### A table of substitution energy and distance to the site's neighbours for vanadium-doped crystals

The values in the table are the substitution energy and distance to the site's neighbours of 8 vanadium-doped crystals, each calculated with MACE-MPA-0 in MACE 0.3.16.

| crystal | crystal structure | defect | substitution energy (eV) | mean distance to neighbours (Å) |
|---|---|---|---|---|
| WSBr | F-43m | V-doped, cell of 24 atoms | -1.51 | 2.36 |
| TaWSe4 | – | V-doped, sheet, cell of 36 atoms | 0.50 | 2.50 |
| NbMoN2 | P-6m2 | V-doped, cell of 36 atoms | -0.83 | 2.13 |
| Hf3TiN4 | Pm-3m | V-doped, cell of 32 atoms | 1.34 | 2.24 |
| Al5Mo | P6_322 | V-doped, cell of 36 atoms | 0.62 | 2.77 |
| HfTiC2 | P4/mmm | V-doped, cell of 32 atoms | 1.17 | 2.22 |
| TiAlCu2 | Heusler | V-doped, cell of 32 atoms | 1.15 | 2.60 |
| TaNb3N4 | P-6m2 | V-doped, cell of 32 atoms | 0.87 | 2.19 |

No crystal in the table exceeded the substitution energy of V-doped Hf3TiN4, which came to 1.34 eV, and none fell below the -1.51 eV of V-doped WSBr. In this table, the distance to the site's neighbours and the substitution energy showed no clear relation to each other. Averaged over the 3 crystals that contain titanium, the substitution energy came to 1.22 eV. For the others it was -0.07 eV.

Each defect carried no charge, and its energy was counted relative to the pure elements with which atoms were exchanged.